### Computed volume per atom, formation energy and density of states near the Fermi level for a set of crystals that contain niobium

Each of the 18 crystals that contain niobium in this table has its volume per atom, formation energy and density of states near the Fermi level from an r2SCAN calculation run in GPAW.

| crystal | structure | volume per atom (Å³) | formation energy (eV/atom) | DOS within 0.2 eV of the Fermi level (states/eV per atom) |
|---|---|---|---|---|
| NbN | WC type | 10.8 | -1.348 | 0.085 |
| Ta3NbC4 | C2/m | 11.1 | -0.729 | 0.326 |
| TaNbB2 | P4/mmm | 12.1 | -0.702 | 0.185 |
| TaNbSi | Ima2 | 16.2 | -0.622 | 0.576 |
| TiNbWC3 | P3m1 | 10.6 | -0.565 | 0.363 |
| Ti2TaNbSi4 | Pmmm | 15.1 | -0.431 | 0.403 |
| TiNb4Ru5 | P4/mmm | 15.5 | -0.358 | 0.990 |
| Nb3Ge | Cu3Au type | 17.1 | -0.248 | 0.848 |
| NbW2Si4Ge2 | C2/m | 14.4 | -0.227 | 0.268 |
| HfTa2NbMo4 | P4/mmm | 17.0 | -0.114 | 0.958 |
| NbAu | P4/nmm | 17.9 | -0.096 | 0.614 |
| Nb3In | Pm-3n | 18.7 | -0.063 | 1.467 |
| Nb2CuRu | P4/mmm | 15.5 | -0.039 | 0.744 |
| NbW | P4/nmm | 16.9 | -0.031 | 0.645 |
| TaNb | P4/nmm | 18.1 | -0.001 | 1.402 |
| Ta3Nb | Cmmm | 18.1 | 0.003 | 1.353 |
| Nb3Cu | Cu3Au type | 16.5 | 0.147 | 1.235 |
| NbSi3C4 | Cmmm | 9.2 | 0.419 | 0.191 |

As a rule, though not without exceptions, the density of states near the Fermi level is higher where the volume per atom is larger. The rule does not hold for every pair. NbAu has a larger volume per atom than TiNb4Ru5 (17.9 Å³ against 15.5 Å³), yet a lower density of states near the Fermi level (0.614 states/eV per atom against 0.990 states/eV per atom). Among the 3 crystals that contain carbon, the mean density of states near the Fermi level is 0.293 states/eV per atom, compared with 0.785 states/eV per atom among the others. A close match in volume per atom does not guarantee one in density of states near the Fermi level. NbAu (17.9 Å³) and TaNb (18.1 Å³) show this, with densities of states near the Fermi level of 0.614 states/eV per atom and 1.402 states/eV per atom. NbN has the lowest density of states near the Fermi level in the set, 0.085 states/eV per atom, while that of Nb3In is the highest, at 1.467 states/eV per atom.